## Computed density of states near the Fermi level, volume per atom and elastic constant C11 of crystals of two elements

We calculated density of states near the Fermi level, volume per atom and elastic constant C11 for 10 crystals of two elements. The method was PBEsol and the program was VASP. The results are collected in the table below.

\begin{tabular}{lrrr}
\hline
crystal & DOS within 0.2 eV of the Fermi level (states/eV per atom) & volume per atom (Å³) & C11 (GPa) \\
\hline
BePd (CsCl type) & 0.404 & 11.0 & 261.00 \\
ZnNi (CsCl type) & 0.574 & 11.5 & 162.63 \\
Ru3W (Cu3Au type) & 0.866 & 13.9 & 508.57 \\
LuRh2 (cubic Laves) & 0.583 & 16.7 & 261.96 \\
NbW2 (cubic Laves) & 1.149 & 17.2 & 340.92 \\
CuS (P4\_2/mmc) & 0.373 & 17.5 & 127.01 \\
LiMg2 (P-3m1) & 0.439 & 21.7 & 51.96 \\
NaGe2 (CdI2 type) & 0.451 & 23.2 & 95.58 \\
ZrSb (rock salt) & 0.638 & 24.1 & 255.21 \\
LuTe (rock salt) & 0.545 & 26.4 & 193.96 \\
\hline
\end{tabular}

For most crystals here, the elastic constant C11 and the density of states near the Fermi level change in the same direction. A higher elastic constant C11 usually comes with a higher density of states near the Fermi level. Not every pair fits. Compare BePd (elastic constant C11 261.00 GPa, density of states near the Fermi level 0.404 states/eV per atom) with ZnNi (elastic constant C11 162.63 GPa, density of states near the Fermi level 0.574 states/eV per atom). The elastic constant C11 is higher for BePd, and yet the density of states near the Fermi level is lower. CuS and LiMg2 also go against the tendency. With 127.01 GPa, the elastic constant C11 of CuS is higher than the 51.96 GPa of LiMg2. Its density of states near the Fermi level, however, is lower, at 0.373 states/eV per atom compared with 0.439 states/eV per atom. Of all the crystals here, Ru3W has the highest elastic constant C11, with 508.57 GPa. The lowest elastic constant C11 is found for LiMg2, with 51.96 GPa.